## Calculated surface energy and mean nearest-neighbour distance of films with (11-20) faces

Below are the surface energy and mean nearest-neighbour distance of 9 films with (11-20) faces, as calculated using PET-OMat-S in UPET.

```
crystal          crystal structure    film  surface energy (J/m²)  mean nearest-neighbour distance (Å)
Ga2AuBi3(11-20)             P6/mmm  10.9 Å                    0.2                                2.946
BaSi2(11-20)                 P-3m1   4.0 Å                    0.6                                2.742
In4AsP2N(11-20)                R3m   6.1 Å                    0.5                                2.417
Si4GeC(11-20)                 P3m1   3.6 Å                    0.6                                2.060
Ni2SeS(11-20)                P-6m2   3.5 Å                    0.1                                2.266
InSb(11-20)               wurtzite   4.7 Å                    0.3                                2.831
CdTe(11-20)               wurtzite   9.2 Å                    0.2                                2.812
MgHf(11-20)                WC type   4.6 Å                    1.2                                2.947
BaHfS3(11-20)                 P3m1   4.4 Å                    0.0                                2.496
```

For this set of crystals, knowing the surface energy gives little guide to the mean nearest-neighbour distance. At the top of the range for surface energy is MgHf(11-20), with 1.2 J/m². At the bottom is BaHfS3(11-20), with 0.0 J/m².